Films with (110) faces: electron affinity, ionisation energy and minimum direct gap

We run r2SCAN calculations in GPAW on 11 films with (110) faces and collect their electron affinity, ionisation energy and minimum direct gap in the table below. The geometry comes from another method: we relax each crystal structure with PBE before computing anything else.

| crystal | crystal structure | film | electron affinity (eV) | ionisation energy (eV) | minimum direct gap (eV) |
|---|---|---|---|---|---|
| GaAs(110) | zinc blende | 16.3 Å | 4.060 | 5.2 | 1.1 |
| AlAs(110) | zinc blende | 16.2 Å | 4.267 | 5.6 | 2.0 |
| ScPO4(110) | I4_1/amd | 9.4 Å | 3.611 | 8.2 | 4.6 |
| SiC(110) | zinc blende | 12.4 Å, H-capped | 3.053 | 5.3 | 2.2 |
| GaCuSe2(110) | I-42d | 8.0 Å | 4.078 | 5.3 | 1.2 |
| InCuTe2(110) | I-42d | 6.7 Å | 4.306 | 5.0 | 1.1 |
| GaCuTe2(110) | I-42d | 6.5 Å | 4.441 | 5.1 | 1.0 |
| SiSe2(110) | I-42d | 6.0 Å | 4.308 | 6.4 | 2.1 |
| CsH(110) | CsCl type | 16.3 Å | 0.372 | 3.0 | 3.2 |
| CsI(110) | CsCl type | 16.5 Å | 1.129 | 5.2 | 4.1 |
| GaP(110) | zinc blende | 15.6 Å | 4.139 | 5.6 | 2.1 |

The table shows a clear tendency. Crystals whose minimum direct gap is larger mostly have an electron affinity that is smaller. Not every pair follows it. SiSe2(110) has a minimum direct gap of 2.1 eV and GaAs(110) one of 1.1 eV, but the electron affinity of SiSe2(110) is 4.308 eV, which is larger than the 4.060 eV of GaAs(110).

Group the 3 crystals that contain copper together, and their mean minimum direct gap comes to 1.1 eV. The rest come to 2.7 eV. The minimum direct gap runs from 1.0 eV for GaCuTe2(110) up to 4.6 eV for ScPO4(110).